Computed band gaps for crystals that contain germanium

Using VASP 6.6.1, the band gaps were calculated at the DD-RSH-CAM level for 14 crystals that contain germanium, and the values are summarised in the following table. The crystal structures used in these calculations had previously been relaxed with HSE06. The mean atomic mass is not a calculated quantity but follows directly from the chemical formula.

| crystal | structure | band gap (eV) | mean atomic mass (u) |
|---|---|---|---|
| GePb3O4 | I4mm | 2.42 | 94.78 |
| CdGeP2 | I-42d | 1.57 | 61.75 |
| Cd2SiGeP4 | I-4 | 2.00 | 56.18 |
| Mg2SiGeAs4 | I-4 | 1.94 | 56.13 |
| SiGe | zinc blende | 1.01 | 50.36 |
| Cd4SiGeO8 | P2/m | 3.25 | 48.45 |
| GeS2 | I-42d | 4.47 | 45.58 |
| In2Ge2O7 | C2/m | 5.65 | 44.26 |
| GeC | zinc blende | 2.48 | 42.32 |
| ZrGeO4 | I4_1/a | 7.25 | 37.98 |
| Mg2GeSnO6 | C2/m | 5.70 | 33.59 |
| TiGeO4 | I-4m2 | 5.39 | 30.75 |
| MgGeO3 | Cmcm | 6.40 | 28.99 |
| Li8GeSnO8 | Amm2 | 7.23 | 20.83 |

Of the crystals considered, ZrGeO4 has the largest band gap, at 7.25 eV, whereas SiGe, at 1.01 eV, has the smallest. Broadly speaking, the mean atomic mass and the band gap move in opposite directions: where the former is higher, the latter is usually smaller. The comparison of GePb3O4 with SiGe runs counter to this trend. Although GePb3O4 has the higher mean atomic mass of the two (94.78 u against 50.36 u), its band gap is larger (2.42 eV against 1.01 eV). Crystals that contain oxygen, of which there are 8, show a mean band gap of 5.41 eV, against 2.25 eV for the rest of the table.